The following table summarizes calculated Young's modulus, band gap and longitudinal speed of sound for 12 crystals that contain sulfur. The calculations employed PBEsol as implemented in GPAW.

```
crystal    structure  Young's modulus (GPa)  band gap (eV)  longitudinal speed of sound (km/s)
SiS2          P3_221                     44            2.2                                4.85
BeHg3S4        P-43m                     61            0.4                                3.76
NiS        rock salt                    145            0.0                                6.22
K2Y2SO3           Pm                     90            2.7                                5.41
MgHg2SeS2      I-4m2                     42            0.3                                3.52
GaCuS2        P4/mmm                    131            0.0                                5.74
MnS        NiAs type                    138            0.0                                5.06
Li2LuBiS4       C2/m                     77            1.9                                4.10
ZnCd2S3         Imm2                     60            1.2                                4.50
SnPb2SeS2     I4/mmm                     78            0.0                                3.69
RbKS3         Cmc2_1                     26            1.3                                3.43
LiIrS2         P-3m1                    114            1.1                                4.50
```

Of all entries, NiS shows the highest longitudinal speed of sound, 6.22 km/s, whereas the longitudinal speed of sound of RbKS3, 3.43 km/s, is the lowest. In general, the Young's modulus is higher where the longitudinal speed of sound is higher, although the relation is not strict. A counterexample is given by SiS2 and SnPb2SeS2. With a longitudinal speed of sound of 4.85 km/s, SiS2 exceeds SnPb2SeS2 (3.69 km/s) in this respect, but its Young's modulus, 44 GPa, is lower than the 78 GPa found for SnPb2SeS2. Band gaps calculated with PBEsol are usually smaller than the measured values.